A table of band gaps for crystals of space group I4/m that contain oxygen

For this table we took 13 crystals of space group I4/m that contain oxygen and ran PBE calculations in GPAW to get their band gaps. We did not relax the structures in these runs. That had been done beforehand with PBEsol. The mean atomic mass column came from the formulas, not from the calculations.

| crystal | mean atomic mass (u) | band gap (eV) |
|---|---|---|
| La2AlRuO6 | 50.2 | 0.0 |
| Li4WO4 | 30.6 | 0.0 |
| Sr2NbRuO6 | 46.5 | 0.0 |
| Sr2TiNbO6 | 41.2 | 0.0 |
| SnPbO3 | 74.8 | 1.4 |
| Sr2TiPbO6 | 52.6 | 1.8 |
| Sr2NbBiO6 | 57.3 | 2.1 |
| PbZrO3 | 69.3 | 2.3 |
| HfPbO3 | 86.7 | 2.3 |
| HfSnPb2O6 | 80.8 | 2.4 |
| Ca2ZrTiO6 | 31.5 | 2.8 |
| Sr2HfTiO6 | 49.8 | 2.8 |
| Ca2LaTaO6 | 49.6 | 3.6 |

The mean atomic masses and band gaps in the table did not line up in any clear way. The mean atomic mass alone did not settle the band gap. La2AlRuO6 at 50.2 u and Ca2LaTaO6 at 49.6 u were close in mean atomic mass, yet their band gaps were 0.0 eV and 3.6 eV. Averaged over the 3 crystals that contain niobium, the band gap came to 0.7 eV, and over the rest to 1.9 eV.